Band gap, density and mean nearest-neighbour distance of crystals that contain gallium

The band gap, density and mean nearest-neighbour distance given here for 15 crystals that contain gallium are calculated values, obtained with r2SCAN in VASP 6.6.1. The column of mean atomic mass is taken from the formulae and does not depend on the calculations.

```
crystal            band gap (eV)  density (g/cm³)  mean nearest-neighbour distance (Å)  mean atomic mass (u)
Ga2Mo3 (P4/mbm)            0.000              9.4                                2.525                 85.46
GaSnTe2 (P4/mmm)           0.000              6.4                                3.069                110.91
NbGa2 (P6/mmm)             0.000              8.1                                2.641                 77.45
GaWP (C2)                  0.000             10.9                                2.485                 94.85
Ga2In6Te7S (Amm2)          0.203              5.8                                2.836                109.60
AlGa2SbP2 (P3m1)           0.243              4.2                                2.406                 58.36
Ga3Sb2As (I-4m2)           0.284              5.5                                2.572                 87.94
GaInAg2Te4 (I-4)           0.636              5.8                                2.704                113.84
GaIn3N4 (R-3m)             0.742              8.2                                2.263                 58.78
Ga4As3P (Pmm2)             1.226              5.0                                2.409                 66.83
Y3Ga2In3N8 (Cm)            1.299              7.0                                2.243                 53.92
Ga2HgSe4 (I-4)             1.381              5.9                                2.460                 93.70
Al2Ga3N5 (R3m)             2.785              5.0                                1.915                 33.32
SrCaTaGaO6 (I-4)           4.716              6.6                                2.090                 47.44
YGaO3 (Pnma)               4.730              6.2                                2.035                 41.33
```

A general tendency is observed for the mean nearest-neighbour distance and the mean atomic mass to rise together. One departure is seen for NbGa2, whose mean nearest-neighbour distance of 2.641 Å is larger than the 2.485 Å of GaWP, while its mean atomic mass of 77.45 u is lower than the 94.85 u of GaWP. The mean nearest-neighbour distance ranges from 1.915 Å for Al2Ga3N5 to 3.069 Å for GaSnTe2. Some of these crystals exist only on paper, and calculations of this kind do not reveal whether all of them can be made.